Crystals of space group P-6m2 compared by electron mean free path at 300 K and longitudinal speed of sound

For 12 crystals of space group P-6m2, the table gives electron mean free path at 300 K and longitudinal speed of sound. The values come from r2SCAN calculations that I run in the unnamed plane-wave code.

| crystal | electron mean free path at 300 K (nm) | longitudinal speed of sound (km/s) |
|---|---|---|
| W2MoC3 | 23.3 | 7.6 |
| HfNbN2 | 4.4 | 6.9 |
| Nb2VCN2 | 8.3 | 8.7 |
| TaMoC2 | 3.2 | 7.1 |
| TiNb2N3 | 6.3 | 8.9 |
| Ta2NbCN2 | 6.7 | 7.0 |
| CuIr3 | 3.9 | 5.0 |
| Mo2BAs | 6.2 | 6.9 |
| TiMoN2 | 1.5 | 9.3 |
| Mo2SbP | 4.9 | 6.2 |
| BaAlGa | 4.4 | 4.2 |
| SrCdSi | 5.1 | 4.4 |

Between the electron mean free path at 300 K and the longitudinal speed of sound, this table shows no clear relation. Averaged over the crystals that contain nitrogen, 5 in all, the longitudinal speed of sound is 8.2 km/s. For the rest it is 5.9 km/s. BaAlGa has the lowest longitudinal speed of sound, 4.2 km/s, and TiMoN2 the highest, 9.3 km/s.